Exercise: mean nearest-neighbour distance and density of crystals that contain nitrogen

The table lists 16 crystals that contain nitrogen together with their mean nearest-neighbour distance and density. All values were calculated with PBEsol in the unnamed plane-wave code.

| crystal | structure | mean nearest-neighbour distance (Å) | density (g/cm³) |
|---|---|---|---|
| ZrHfTiN3 | C2/c | 2.1779 | 9.116 |
| Hf2Ti3N5 | I4/mmm | 2.1023 | 9.234 |
| Sc3AlGaInN6 | Cm | 2.1512 | 5.594 |
| AlGa2AsN2 | P3m1 | 2.0098 | 5.277 |
| Ca4GeN4 | P2_1/c | 2.1086 | 3.526 |
| Hf3Nb5N8 | Pmm2 | 2.1995 | 10.702 |
| NbW2CN2 | C2 | 2.1833 | 13.434 |
| Ta5V5N12 | P321 | 2.0499 | 10.119 |
| CuCNO | Cm | 1.3706 | 3.245 |
| Ta3Nb3C2N4 | Cm | 2.1858 | 11.785 |
| VN | P-62m | 1.9138 | 5.972 |
| AlGa3Sb2N2 | Cm | 2.1220 | 5.751 |
| Ho3ScN4 | Pm-3m | 2.3638 | 9.363 |
| V3Al3N8 | P-6 | 1.7741 | 3.309 |
| PaN | rock salt | 2.4528 | 13.787 |
| MgGeN2 | Pna2_1 | 1.9141 | 4.399 |

- A tendency appears when we sort by the mean nearest-neighbour distance. As the mean nearest-neighbour distance becomes larger, the density mostly becomes higher.
- An example against the trend is Ca4GeN4 compared with VN. With 2.1086 Å against 1.9138 Å, Ca4GeN4 has the larger mean nearest-neighbour distance. Its density, however, is lower: 3.526 g/cm³ against 5.972 g/cm³.
- We find the same kind of exception for Sc3AlGaInN6 and Ta5V5N12. Here Sc3AlGaInN6 has the larger mean nearest-neighbour distance, 2.1512 Å compared with 2.0499 Å. Its density should then follow the tendency. Instead, the density of Sc3AlGaInN6 is lower, at 5.594 g/cm³ compared with 10.119 g/cm³ for Ta5V5N12.
- Compare Sc3AlGaInN6 and Ta3Nb3C2N4. Their mean nearest-neighbour distances are nearly equal, 2.1512 Å and 2.1858 Å. Their densities differ clearly, 5.594 g/cm³ against 11.785 g/cm³.
- We now average the density over two groups. For the 3 crystals that contain niobium, the mean is 11.974 g/cm³. For all others it is 6.822 g/cm³.
- For PaN the density is 13.787 g/cm³, the highest value in the table. For CuCNO it is 3.245 g/cm³, the lowest value.